Calculated volume per atom, band gap and maximum atomic spin moment of crystals that contain chromium

The table covers 6 crystals that contain chromium. Their volume per atom, band gap and maximum atomic spin moment were obtained from calculations with PBEsol+U in Quantum ESPRESSO. The mean atomic mass follows directly from the composition and is not a calculated quantity.

```
crystal            volume per atom (Å³)  mean atomic mass (u)  band gap (eV)  max. spin moment of an atom (μB)
Rb2KCrF6 (Fm-3m)                  17.16                    38          3.907                               2.5
CsRbKCrF6 (F-43m)                 17.61                    42          3.881                               2.5
Cs2KCrF6 (Fm-3m)                  18.02                    47          3.854                               2.5
LiCrO2 (R-3m)                      8.87                    23          2.450                               2.5
CrFeO3 (R3c)                       9.92                    31          2.138                               3.9
CrRuO3 (R3c)                      10.07                    40          0.000                               2.4
```

Crystals with a larger volume per atom tend to have a higher mean atomic mass as well. Compare Rb2KCrF6 and CrRuO3: volume per atom 17.16 Å³ and 10.07 Å³, mean atomic mass 38 u and 40 u. Despite the larger volume per atom, Rb2KCrF6 has the lower mean atomic mass.